Volume per atom and density of crystals that contain titanium

The table below gives the volume per atom and density of 8 crystals that contain titanium, calculated with PBEsol in the unnamed plane-wave code. The mean atomic mass is not a result of the calculations. It follows directly from the formula.

| crystal | mean atomic mass (u) | volume per atom (Å³) | density (g/cm³) |
|---|---|---|---|
| TiNi4Mo (C2/m) | 63.1 | 11.870 | 8.83 |
| HfTiO4 (Pmma) | 48.4 | 12.616 | 6.37 |
| Ti3Al2Ni3 (Pm) | 46.7 | 13.281 | 5.84 |
| HfTi3Mn4 (Fmmm) | 67.7 | 13.469 | 8.35 |
| ZrTi3Si8 (Amm2) | 38.3 | 14.539 | 4.37 |
| Li2TiNb (P4/mmm) | 38.7 | 14.927 | 4.30 |
| Ti2V (Cmcm) | 48.9 | 15.358 | 5.29 |
| Ti4Pd3PtGe4 (P-43m) | 83.0 | 17.059 | 8.08 |

The highest density in the table belongs to TiNi4Mo, at 8.83 g/cm³, and the lowest to Li2TiNb, at 4.30 g/cm³. In most cases, a crystal whose mean atomic mass is higher also has a higher density. For Ti4Pd3PtGe4 and TiNi4Mo, the relation is reversed. The mean atomic mass of Ti4Pd3PtGe4 is higher (83.0 u against 63.1 u), but its density is lower (8.08 g/cm³ against 8.83 g/cm³). Ti4Pd3PtGe4 is the less dense of the two even though its atoms are heavier. The reason is that they take up more room, 17.059 Å³ per atom against 11.870 Å³ for TiNi4Mo, and density is mean atomic mass over volume per atom.